The table lists volume per atom, minimum optical phonon frequency, density of states near the Fermi level and maximum zone-centre phonon frequency without LO shift for 7 crystals that contain tin, calculated at the PBE level with GPAW 26.7.0.

| crystal | structure | volume per atom (Å³) | min. optical phonon at Γ (cm⁻¹) | DOS within 0.2 eV of the Fermi level (states/eV per atom) | max. phonon at Γ, no LO shift (cm⁻¹) |
|---|---|---|---|---|---|
| ScInSn | half-Heusler | 27.67 | 98.07 | 1.049 | 154.5 |
| V3Sn | Pm-3n | 15.31 | 86.52 | 1.477 | 251.1 |
| CoNiSn2 | P4/mmm | 15.94 | 54.31 | 0.733 | 167.4 |
| SnPb | NiAs type | 32.88 | 49.05 | 0.535 | 97.2 |
| SiSn | P3m1 | 27.77 | 47.78 | 0.167 | 436.2 |
| GeSn2C | P3m1 | 22.61 | 46.42 | 0.234 | 505.2 |
| SiSn | P-6m2 | 27.78 | 45.82 | 0.288 | 426.4 |

Among these crystals, the highest density of states near the Fermi level belongs to V3Sn and the lowest density of states near the Fermi level to SiSn (P3m1). A higher density of states near the Fermi level generally goes with a higher minimum optical phonon frequency across these crystals. The tendency does not hold for SiSn (P-6m2) and SiSn (P3m1). With a higher density of states near the Fermi level (0.288 states/eV per atom against 0.167 states/eV per atom), SiSn (P-6m2) still has a lower minimum optical phonon frequency (45.82 cm⁻¹ against 47.78 cm⁻¹).